Each row of the table belongs to one of 6 crystals of space group F-43m and shows its elastic constant C12, maximum zone-centre phonon frequency without LO shift, Debye temperature and elastic constant C44, as ABINIT 10.8.3 calculates them with PBEsol.

```
crystal   C12 (GPa)  max. phonon at Γ, no LO shift (cm⁻¹)  elastic Debye temperature (K)  C44 (GPa)
TaRuW2          214                                   195                         355.29        124
TaNbW2          185                                   236                         300.42         71
TaW2Mo          182                                   231                         364.27        112
TiSiO4          105                                  1072                         457.91         34
SnSiO4          102                                  1083                         349.29         35
LiMgRhSn         81                                   372                         353.61         75
```

As a rule, the elastic constant C44 is lower where the maximum zone-centre phonon frequency without LO shift is higher. Compare SnSiO4 with TiSiO4: the maximum zone-centre phonon frequency without LO shift is 1083 cm⁻¹ for SnSiO4 and 1072 cm⁻¹ for TiSiO4, while the elastic constant C44 is 35 GPa and 34 GPa. So the crystal with the higher maximum zone-centre phonon frequency without LO shift here has the higher elastic constant C44. Crystals that contain tantalum, 3 in this table, reach a mean maximum zone-centre phonon frequency without LO shift of 221 cm⁻¹, while the others average 842 cm⁻¹. Of all entries, SnSiO4 has the highest maximum zone-centre phonon frequency without LO shift, at 1083 cm⁻¹, and TaRuW2 the lowest maximum zone-centre phonon frequency without LO shift, at 195 cm⁻¹.